The table below lists the outward shift of the neighbours, maximum shift of a host atom and defect formation energy of 7 point defects in crystals that contain carbon, all calculated with PET-OMat-S in UPET.

\begin{tabular}{lrrrrr}
\hline
crystal & crystal structure & defect & mean outward shift of neighbours (Å) & max. shift of a host atom (Å) & defect formation energy (eV) \\
\hline
Si4SnC5 & I-4 & Sn-on-C antisite (next to 4 Si), cell of 40 atoms & 0.40 & 0.40 & 6.267 \\
Si3C & P-4m2 & Si-on-C antisite, cell of 32 atoms & 0.34 & 0.34 & -0.812 \\
SiC & wurtzite & Si-on-C antisite, cell of 36 atoms & 0.26 & 0.26 & 4.518 \\
Ti3CN2 & C2/m & Ti vacancy (site 2 of 4), cell of 35 atoms & 0.06 & 0.10 & 4.481 \\
TiSi5C6 & P3m1 & C vacancy (site 5 of 6), cell of 47 atoms & 0.08 & 0.10 & 3.031 \\
Nb2AlC & P6\_3/mmc & Nb vacancy, cell of 31 atoms & 0.01 & 0.07 & 3.861 \\
Zr2Hf2CN3 & R-3m & C vacancy, cell of 31 atoms & 0.07 & 0.07 & 2.034 \\
\hline
\end{tabular}

- Averaged over the 4 crystals that contain silicon, the maximum shift of a host atom is 0.28 Å. For the remaining crystals the average is 0.08 Å.
- As a rule, though not without exceptions, the crystals whose outward shift of the neighbours is larger also have a larger maximum shift of a host atom.
- One exception is worth pointing out: the C vacancy in Zr2Hf2CN3 has a larger outward shift of the neighbours than the Ti vacancy in Ti3CN2 (0.07 Å against 0.06 Å), but its maximum shift of a host atom is smaller, 0.07 Å compared with 0.10 Å.

Each defect here is neutral, and its energy is counted for atoms exchanged with the pure elements.